Elastic constant C33, mean nearest-neighbour distance and elastic constant C13 of crystals of space group P3m1

I run SevenNet-0 calculations in SevenNet for 12 crystals of space group P3m1, and the table shows the resulting elastic constant C33, mean nearest-neighbour distance and elastic constant C13.

```
crystal      C33 (GPa)  mean nearest-neighbour distance (Å)  C13 (GPa)
MnCdTe2           54.6                               2.7736         27
Cd2TeSe           59.2                               2.7383         29
MgZn5Cd2Te8       68.7                               2.7186         27
Cd6TeSe5          65.6                               2.7030         31
MnCo9PdPt        263.6                               2.5058        118
CoCuSbP          162.0                               2.3518         92
LaLuO3           143.7                               2.2827         75
Ce2YScO6         121.4                               2.2652         78
ZrTiMoN3         308.2                               2.1652        217
MgNiO2           250.0                               2.1088        102
TiMoC            363.3                               2.1042        141
CdSiCS           288.9                               2.0898         78
```

CdSiCS has the smallest mean nearest-neighbour distance, 2.0898 Å, and MnCdTe2 the largest, 2.7736 Å. On the whole, the mean nearest-neighbour distance falls as the elastic constant C33 rises: where the elastic constant C33 is higher, the mean nearest-neighbour distance tends to be smaller. MnCo9PdPt and Ce2YScO6 go against this: MnCo9PdPt has the higher elastic constant C33 (263.6 GPa against 121.4 GPa), yet its mean nearest-neighbour distance is larger, 2.5058 Å against 2.2652 Å.